**Crystals of two elements: mean nearest-neighbour distance and minimum direct gap**

All 8 crystals of two elements in the table were run through VASP with SCAN to obtain their mean nearest-neighbour distance and minimum direct gap.

<table>
<tr><th>crystal</th><th>structure</th><th>mean nearest-neighbour distance (Å)</th><th>minimum direct gap (eV)</th></tr>
<tr><td>TlCl</td><td>rock salt</td><td>3.20</td><td>2.62</td></tr>
<tr><td>BaCl2</td><td>fluorite</td><td>3.17</td><td>6.08</td></tr>
<tr><td>BaF2</td><td>fluorite</td><td>2.67</td><td>7.46</td></tr>
<tr><td>MgSe</td><td>P4_2/mnm</td><td>2.55</td><td>3.27</td></tr>
<tr><td>SrH2</td><td>fluorite</td><td>2.53</td><td>3.26</td></tr>
<tr><td>HfO2</td><td>P4_2/mnm</td><td>2.07</td><td>4.44</td></tr>
<tr><td>ScF3</td><td>ReO3 type</td><td>2.01</td><td>7.56</td></tr>
<tr><td>Ge3N4</td><td>I-43d</td><td>1.85</td><td>2.28</td></tr>
</table>

For this set, minimum direct gap shows no obvious dependence on mean nearest-neighbour distance. Similar mean nearest-neighbour distance does not mean similar minimum direct gap here. TlCl (3.20 Å) and BaCl2 (3.17 Å) reach 2.62 eV and 6.08 eV respectively. ScF3 has the largest minimum direct gap of the set, 7.56 eV, while the smallest minimum direct gap is that of Ge3N4, 2.28 eV.